Here 10 crystals of three elements appear with their estimated Vickers hardness, elastic constant C11 and Poisson's ratio, each computed with PET-OMAD-S using UPET.

```
crystal           estimated Vickers hardness (GPa)  C11 (GPa)  Poisson's ratio
Si7GeC8 (F-43m)                                 26     363.15             0.18
Ga2AsN (P-4m2)                                   9     213.08             0.25
AlGa4P5 (I-4m2)                                  7     146.68             0.26
InAlSb2 (R3m)                                    4      84.09             0.28
Ga2SbP (P3m1)                                    5     103.81             0.28
GaIn2As3 (I-4m2)                                 4      99.01             0.29
In4SbP3 (I-42m)                                  4      81.08             0.29
In3Sb2As (I-4m2)                                 3      78.97             0.29
AlInP2 (P3m1)                                    5     120.27             0.30
Si5Ge3Sn2 (R3m)                                  4     105.69             0.31
```

The elastic constant C11 peaks at 363.15 GPa for Si7GeC8 and bottoms out at 78.97 GPa for In3Sb2As. The table shows a tendency for the elastic constant C11 to increase with the estimated Vickers hardness. Compare Ga2SbP with Si5Ge3Sn2: Ga2SbP has the higher estimated Vickers hardness (5 GPa versus 4 GPa) but the lower elastic constant C11 (103.81 GPa versus 105.69 GPa). We split the table: the 5 crystals that contain indium average 92.68 GPa in elastic constant C11, the others 186.48 GPa.